The band gap and density given here for 10 crystals of space group R-3 are results of PBE calculations carried out with Quantum ESPRESSO. The mean atomic mass is not a calculated result but follows from the formula.

```
crystal,mean atomic mass (u),band gap (eV),density (g/cm³)
Ta3Nb3Sb2,133,0.00,11.92
Ba2ScTaS6,69,0.78,4.77
La2ZnNiS6,59,0.00,4.93
MgHfO3,50,5.11,7.06
La2ZnNiO6,50,1.02,6.95
NbBiH2O6,40,0.84,6.76
LiSbO3,35,2.79,4.92
AlGaF6,26,5.78,3.61
Na2MgSi2O6,20,3.19,2.71
Si5P6O25,20,5.61,2.69
```

- Ta3Nb3Sb2 has the highest density of the table, 11.92 g/cm³, and Si5P6O25 the lowest, 2.69 g/cm³.
- The mean atomic mass mostly increases along with the density.
- NbBiH2O6 does not follow this tendency. Compared with Ba2ScTaS6, it has the higher density (6.76 g/cm³ against 4.77 g/cm³), but the lower mean atomic mass (40 u against 69 u).
- Ba2ScTaS6 is less dense than NbBiH2O6 even though its atoms are heavier. This is explained by the volume per atom, which is 24.126 Å³ for Ba2ScTaS6 and 9.819 Å³ for NbBiH2O6.

Volumes from PBE are usually slightly larger than measured ones, and densities are correspondingly slightly too low.